Using VASP at the SCAN level, we calculated the density and volume per atom of 10 crystals that contain arsenic. The results are tabulated below. The mean atomic mass in the table is not a calculated result but follows directly from the chemical formula.

| crystal | structure | mean atomic mass (u) | density (g/cm³) | volume per atom (Å³) |
|---|---|---|---|---|
| Hf2InFe4As | R-3m | 96.26 | 11.7 | 13.610 |
| InAs | wurtzite | 94.87 | 5.6 | 28.252 |
| In2AsP | Cm | 83.88 | 5.2 | 26.853 |
| SrPd2AsP | Fmm2 | 81.27 | 7.3 | 18.546 |
| CdGeAsP | I2_12_12_1 | 72.73 | 5.1 | 23.772 |
| MgCdAsCl | P-6m2 | 61.77 | 4.1 | 25.124 |
| ScAs | rock salt | 59.94 | 4.9 | 20.489 |
| Mg3SbAs | Cmme | 53.92 | 3.5 | 25.813 |
| AlAs | rock salt | 50.95 | 4.7 | 18.101 |
| NbGeAsO6 | P312 | 37.38 | 5.1 | 12.237 |

Sorting the table by density shows the mean atomic mass generally increasing as well, with some exceptions. NbGeAsO6 and MgCdAsCl go against this tendency. NbGeAsO6 has the higher density (5.1 g/cm³ against 4.1 g/cm³), yet its mean atomic mass is lower (37.38 u against 61.77 u).

Since the atoms of MgCdAsCl take up more room (25.124 Å³ per atom against 12.237 Å³ for NbGeAsO6), MgCdAsCl ends up less dense than NbGeAsO6, even with heavier atoms. In terms of density, the extremes are Hf2InFe4As (11.7 g/cm³) and Mg3SbAs (3.5 g/cm³).